Transverse speed of sound, volume per atom and elastic constant C13 calculated for crystals of two elements

Calculated values of the transverse speed of sound, volume per atom and elastic constant C13 for 15 crystals of two elements are summarized below. The calculations used SevenNet-0 as implemented in SevenNet 0.13.0. The mean atomic mass needs no calculation, since it follows from the chemical formula alone.

| crystal | transverse speed of sound (km/s) | volume per atom (Å³) | mean atomic mass (u) | C13 (GPa) |
|---|---|---|---|---|
| NbMo2 (I4/mmm) | 1.9 | 16.7 | 95 | 193 |
| Nb7Cu6 (R-3m) | 2.2 | 15.2 | 79 | 131 |
| Co5Cu (P-6m2) | 2.4 | 11.0 | 60 | 125 |
| CdPd (P4/mmm) | 1.4 | 17.6 | 109 | 113 |
| TaAg4 (I4/m) | 1.3 | 17.9 | 122 | 107 |
| TiAl (P4/mmm) | 2.5 | 16.2 | 37 | 102 |
| Ag5Au4 (I4/mmm) | 1.0 | 18.1 | 147 | 101 |
| AlCu (R-3m) | 2.4 | 13.7 | 45 | 96 |
| SiC (P3m1) | 6.2 | 10.5 | 20 | 95 |
| Tl2O3 (R-3c) | 1.7 | 15.1 | 91 | 77 |
| Ga2O3 (R-3) | 3.5 | 10.5 | 37 | 75 |
| Si7Sn (P-4m2) | 3.6 | 21.7 | 39 | 57 |
| Si5Sn3 (R3) | 1.6 | 23.4 | 62 | 41 |
| Ge9Pb (R3m) | 1.3 | 25.8 | 86 | 35 |
| ZnTe (wurtzite) | 1.7 | 29.6 | 96 | 28 |

Crystals with a higher transverse speed of sound tend to have a lower mean atomic mass, although the trend is not strict. NbMo2 runs against this trend. Its transverse speed of sound is higher than that of Si5Sn3 (1.9 km/s against 1.6 km/s), yet its mean atomic mass is higher (95 u against 62 u). The transverse speed of sound ranges from 1.0 km/s for Ag5Au4 to 6.2 km/s for SiC.